The following 11 crystals of space group P2/c were calculated with PBEsol in the unnamed code, and the table gives their volume per atom and band gap. Measured band gaps are usually larger than those from PBEsol.

```
crystal    volume per atom (Å³)  band gap (eV)
Mg2ZnPb2                   25.0            0.0
TiSiGe                     14.6            0.0
NbMoAs4                    17.2            0.0
ZrTiS4                     20.9            0.0
InAg2Sn                    20.6            0.0
NiWO4                      10.4            0.4
AlGaCu2O4                  10.4            1.4
ZrTiO4                     12.7            2.8
LuNbO4                     11.6            3.4
TaAlO4                     10.0            3.7
LuTaO4                     11.7            4.1
```

Averaged over the 6 crystals that contain oxygen, the band gap is 2.6 eV, against 0.0 eV for the remaining crystals. There is a tendency for the volume per atom to be smaller in crystals whose band gap is larger, with some exceptions. The tendency does not hold for LuTaO4 compared with NiWO4. With a larger band gap (4.1 eV, against 0.4 eV for NiWO4), LuTaO4 has a larger volume per atom, 11.7 Å³ against 10.4 Å³.